## Results for crystals of space group R3m: density and volume per atom

Values of density and volume per atom for 13 crystals of space group R3m are given below. They were calculated with GPAW 26.7.0 at the LDA level. The mean atomic mass needs no calculation. It is fixed by the formula.

| crystal | density (g/cm³) | mean atomic mass (u) | volume per atom (Å³) |
|---|---|---|---|
| Mg2SbBr | 3.4 | 62.6 | 30.7 |
| Si6SnC | 3.4 | 37.4 | 18.3 |
| Mg2BiBr | 4.4 | 84.4 | 31.7 |
| InBPN | 5.3 | 42.7 | 13.4 |
| ZnCdSe2 | 5.8 | 83.9 | 24.2 |
| MgHgTeSe | 6.1 | 107.9 | 29.4 |
| SbAsTeSe2 | 6.5 | 96.4 | 24.8 |
| SbAsTe2Se | 6.6 | 106.2 | 26.7 |
| ZnCdO2 | 6.6 | 52.4 | 13.2 |
| In2BiSb | 6.7 | 140.1 | 34.7 |
| GaInBi2 | 7.5 | 150.6 | 33.4 |
| ZrNbMoC2 | 8.0 | 60.8 | 12.7 |
| WSe2 | 9.7 | 113.9 | 19.6 |

The volume per atom and the mean atomic mass tend to increase together in this table. Compare Mg2SbBr with WSe2. The volume per atom is 30.7 Å³ for Mg2SbBr and 19.6 Å³ for WSe2. The mean atomic mass is 62.6 u for Mg2SbBr and 113.9 u for WSe2, so Mg2SbBr has the lower mean atomic mass despite its larger volume per atom.

Si6SnC is another exception. It has the larger volume per atom (18.3 Å³ against 12.7 Å³ for ZrNbMoC2), but its mean atomic mass is lower: 37.4 u against 60.8 u. Of the crystals listed, 3 contain bismuth. Their mean volume per atom is 33.3 Å³, against 21.3 Å³ for the others.